Calculated Poisson's ratio and density of crystals of four elements

We look at the Poisson's ratio and density of 16 crystals of four elements. The numbers are calculated, not measured. The method is MACE-MPA-0, and the program is MACE 0.3.16.

```
crystal,structure,Poisson's ratio,density (g/cm³)
CoIr5Si2Ge,Pm,0.38,15.44
Ta2VMoC2,P3m1,0.32,11.50
TaNbCN,P3m1,0.33,11.01
Co2Pt2Si3Ge,Pm,0.30,9.97
AlGa2Au3O6,C2/m,0.33,9.64
AlCdCoRu,P4mm,0.30,8.54
Lu2TaNbO8,Immm,0.30,7.99
Mg2TaSb3O12,Cmm2,0.26,6.23
SrHf2PbS6,Amm2,0.29,5.89
In3BiAsP,Pm,0.36,5.74
Zn6TeSO4,Cm,0.34,5.51
ZrSnPb2Se6,Cm,0.31,5.24
TaNbP2O10,P4mm,0.25,4.70
ZnSiSbP,I2_12_12_1,0.33,4.35
Al3In2As4P,Imm2,0.31,4.27
YAl3P2N2,Cm,0.33,3.21
```

In this table, knowing the Poisson's ratio of a crystal tells us little about its density. Among the crystals that contain tantalum, 5 in all, the mean Poisson's ratio is 0.29. Among the remaining ones it is 0.33.